### Point defects in crystals that contain oxygen and their distance to the site's neighbours, gap between filled and empty levels and change in volume per atom

Below you will find 10 point defects in crystals that contain oxygen. Their distance to the site's neighbours, gap between filled and empty levels and change in volume per atom were computed with PBEsol in VASP 6.6.1.

| crystal | crystal structure | defect | mean distance to neighbours (Å) | gap between filled and empty levels (eV) | change in volume (%) |
|---|---|---|---|---|---|
| KBrO3 | R3m | 25% Ba | 2.9042 | 0.00 | -5.76 |
| K3GaO3 | C2/m | Sr-doped, cell of 28 atoms | 2.6211 | 0.00 | 1.98 |
| Mg2ZnO3 | P-6m2 | In-doped, cell of 48 atoms | 2.1462 | 0.00 | 2.19 |
| ZrHfO4 | Pban | In-doped, cell of 24 atoms | 2.1077 | 0.00 | 1.71 |
| TiSiO4 | Cmmm | B-doped, cell of 24 atoms | 2.0262 | 0.00 | 2.02 |
| TaAlO4 | I4_1md | Nb-doped, cell of 36 atoms | 1.9825 | 2.42 | -0.07 |
| YTaO4 | P2/c | N-doped, cell of 24 atoms | 1.9324 | 0.43 | 0.67 |
| CaMoO4 | I4_1/a | 12.5% N | 1.8257 | 0.26 | 1.18 |
| ZrHf3O8 | Amm2 | Si-doped, cell of 24 atoms | 1.7023 | 3.86 | -2.09 |
| K2HgO2 | I4/mmm | Al-doped, cell of 25 atoms | 1.6927 | 0.49 | -1.35 |

Crystals with a larger distance to the site's neighbours tend to have a smaller gap between filled and empty levels, though not in every case. The tendency does not hold for Nb-doped TaAlO4 and CaMoO4 with 12.5% N. The distance to the site's neighbours of Nb-doped TaAlO4 is 1.9825 Å and that of CaMoO4 with 12.5% N is 1.8257 Å, but the gap between filled and empty levels of Nb-doped TaAlO4 (2.42 eV) is larger than that of CaMoO4 with 12.5% N (0.26 eV).